8 point defects in crystals that contain phosphorus listed. Their maximum gap near the Fermi level and change in volume per atom were calculated with PBE+D3(BJ), run in CP2K.

```
crystal    crystal structure                      defect  max. gap near the Fermi level (eV)  change in volume (%)
Al2SbP                 P-4m2  Te-doped, cell of 32 atoms                                 0.5                  -0.4
Al4AsP3                  R3m  Ge-doped, cell of 32 atoms                                 0.6                   0.2
Al3AsP2                 C222                    12.5% Se                                 1.3                   0.6
AlInP2                   R3m                      25% Sn                                 0.3                   3.7
GaP              zinc blende                    6.25% Ge                                 1.1                   0.9
GaIn3AsP3               Pmm2                    16.7% Cd                                 0.3                  -0.5
In4AsP3                 Amm2   S-doped, cell of 32 atoms                                 0.2                   0.3
AlP              zinc blende  Ga-doped, cell of 32 atoms                                 1.7                   0.0
```

No clear link between change in volume per atom and maximum gap near the Fermi level in this table. AlInP2 with 25% Sn has the largest change in volume per atom in the table, 3.7 %. GaIn3AsP3 with 16.7% Cd has the smallest, -0.5 %.